Here we look at 12 crystals of three elements. For each one, the table gives the elastic constant C12, elastic constant C11 and Young's modulus, calculated with TPSS using VASP 6.6.1.

| crystal | structure | C12 (GPa) | C11 (GPa) | Young's modulus (GPa) |
|---|---|---|---|---|
| KPbF3 | cubic perovskite | 16.3 | 92.0 | 40 |
| V4CN3 | Pm-3m | 176.2 | 629.4 | 445 |
| TaFeSb | half-Heusler | 106.6 | 348.5 | 243 |
| Al4SbAs3 | P-43m | 47.6 | 98.8 | 94 |
| MgAgSn | half-Heusler | 49.5 | 81.7 | 58 |
| LiRuN | P6_3mc | 201.3 | 255.2 | 84 |
| NaLiCl2 | P4/mmm | 17.2 | 50.4 | 43 |
| HfTeF2 | P4/mmm | 9.9 | 218.5 | 103 |
| PbZrO3 | cubic perovskite | 87.1 | 322.0 | 211 |
| HfPbO3 | cubic perovskite | 88.8 | 347.8 | 234 |
| SnPbO3 | cubic perovskite | 96.8 | 300.9 | 224 |
| PbTiO3 | cubic perovskite | 119.5 | 327.7 | 259 |

As a general tendency, the elastic constant C11 is higher where the Young's modulus is higher. Here is one case that does not fit: the Young's modulus is 94 GPa for Al4SbAs3 and 84 GPa for LiRuN, while the elastic constant C11 is 98.8 GPa for Al4SbAs3 and 255.2 GPa for LiRuN, so Al4SbAs3 has the lower elastic constant C11 of the two.